Below you find the volume per atom, bulk modulus, longitudinal speed of sound and Debye temperature for 15 crystals that contain silver. The numbers are calculated values. We used PET-OMat-S in UPET.

| crystal | structure | volume per atom (Å³) | bulk modulus (GPa) | longitudinal speed of sound (km/s) | elastic Debye temperature (K) |
|---|---|---|---|---|---|
| LiAg3Pt2H4 | C2 | 11.751 | 78.82 | 3.169 | 196.4 |
| CuAg2HgAs2S6 | P1 | 22.395 | 32.30 | 3.178 | 197.8 |
| ZnAgAuGeTe4 | I-4 | 31.241 | 42.99 | 3.192 | 169.4 |
| AlGaAg2Te4 | I-4 | 31.587 | 41.13 | 3.406 | 182.7 |
| YInAg | I4mm | 23.712 | 59.84 | 3.506 | 203.1 |
| AlAgTe2 | P-4m2 | 31.468 | 42.68 | 3.518 | 185.2 |
| AgSe3 | Im-3m | 21.471 | 72.00 | 3.744 | 188.2 |
| Cu5AgSn2 | Pmm2 | 15.350 | 97.18 | 3.899 | 244.1 |
| Na7Ag2P3 | C2/m | 37.295 | 17.18 | 3.903 | 200.3 |
| Ga4Ag2As2Se3S | C2 | 24.600 | 53.53 | 4.054 | 243.3 |
| CuAgPt | P3m1 | 15.038 | 151.02 | 4.061 | 269.9 |
| NiAgP | Pnma | 14.066 | 125.46 | 4.331 | 196.7 |
| ZrAg | P4/nmm | 20.271 | 99.00 | 4.417 | 286.8 |
| TaCoAgRu | Pmmm | 14.642 | 201.44 | 5.168 | 387.2 |
| Ni3AgC | Pm-3m | 11.175 | 190.95 | 5.590 | 400.6 |

Crystals with a larger volume per atom tend to have a lower bulk modulus. Take ZnAgAuGeTe4 and CuAg2HgAs2S6. The volume per atom of ZnAgAuGeTe4 is larger, 31.241 Å³ against 22.395 Å³. But its bulk modulus is higher, 42.99 GPa against 32.30 GPa.